Formation energy, mean nearest-neighbour distance and band gap for a set of crystals that contain sodium

This table contains 7 crystals that contain sodium. Their formation energy, mean nearest-neighbour distance and band gap were computed with PBE in the unnamed plane-wave code.

\begin{tabular}{lrrr}
\hline
crystal & formation energy (eV/atom) & mean nearest-neighbour distance (Å) & band gap (eV) \\
\hline
NaCa2Nb3O10 (P4/mmm) & -2.70 & 2.0699 & 1.7 \\
Na3LiC2O6 (Cm) & -1.75 & 1.6214 & 3.8 \\
Na2Sn2O5 (P4/mmm) & -1.45 & 2.1672 & 0.0 \\
NaLiSb2Se4 (P2\_1/m) & -0.62 & 2.7141 & 0.3 \\
NaGaTeSe (P4/mmm) & -0.35 & 2.8700 & 0.0 \\
Na6ZnSn2 (C2/m) & -0.17 & 3.0069 & 0.0 \\
Na6ZnAl2 (C2/m) & 0.10 & 2.9556 & 0.0 \\
\hline
\end{tabular}

A general tendency is observed for the formation energy and the mean nearest-neighbour distance to rise together. An exception is formed by Na3LiC2O6 and NaCa2Nb3O10: Na3LiC2O6 has the higher formation energy (-1.75 eV/atom against -2.70 eV/atom), yet its mean nearest-neighbour distance is smaller (1.6214 Å against 2.0699 Å). With 0.10 eV/atom, the formation energy of Na6ZnAl2 is the highest in the table. That of NaCa2Nb3O10, -2.70 eV/atom, is the lowest. Crystals that contain oxygen, 3 in number, average -1.97 eV/atom in formation energy, while the remaining crystals average -0.26 eV/atom.